## Elastic constant C33, elastic constant C13 and volume per atom across crystals that contain nitrogen, calculated values

This memo covers 10 crystals that contain nitrogen. For each one the table gives the elastic constant C33, elastic constant C13 and volume per atom, calculated with PET-MAD-S 1.6+D3(BJ) in UPET 0.3.1.

```json
[
  {"crystal": "Sn3N4", "structure": "P31c", "C33 (GPa)": 185.8, "C13 (GPa)": 83.00, "volume per atom (Å³)": 16.844},
  {"crystal": "Al5AsN4", "structure": "I-4", "C33 (GPa)": 256.2, "C13 (GPa)": 130.71, "volume per atom (Å³)": 12.200},
  {"crystal": "ScInN2", "structure": "R3m", "C33 (GPa)": 237.5, "C13 (GPa)": 85.51, "volume per atom (Å³)": 14.931},
  {"crystal": "YSc4N5", "structure": "I4/m", "C33 (GPa)": 396.2, "C13 (GPa)": 78.58, "volume per atom (Å³)": 11.833},
  {"crystal": "YScInN3", "structure": "I4mm", "C33 (GPa)": 290.4, "C13 (GPa)": 116.94, "volume per atom (Å³)": 12.817},
  {"crystal": "ScAl2InN4", "structure": "R3m", "C33 (GPa)": 524.6, "C13 (GPa)": 90.10, "volume per atom (Å³)": 9.974},
  {"crystal": "GaBN2", "structure": "P-4m2", "C33 (GPa)": 515.9, "C13 (GPa)": 189.43, "volume per atom (Å³)": 8.293},
  {"crystal": "Si3Ge3N8", "structure": "R-3m", "C33 (GPa)": 662.2, "C13 (GPa)": 88.16, "volume per atom (Å³)": 8.899},
  {"crystal": "TaN", "structure": "I4_1md", "C33 (GPa)": 607.5, "C13 (GPa)": 100.11, "volume per atom (Å³)": 10.623},
  {"crystal": "V3Al3N8", "structure": "R-3m", "C33 (GPa)": 415.4, "C13 (GPa)": 142.99, "volume per atom (Å³)": 9.546}
]
```

Crystals with a larger volume per atom tend to have a lower elastic constant C33, though not in every case. One exception is TaN: its volume per atom is larger than that of GaBN2 (10.623 Å³ against 8.293 Å³), yet its elastic constant C33 is higher (607.5 GPa against 515.9 GPa). I find the largest volume per atom for Sn3N4, 16.844 Å³, and the smallest volume per atom for GaBN2, 8.293 Å³.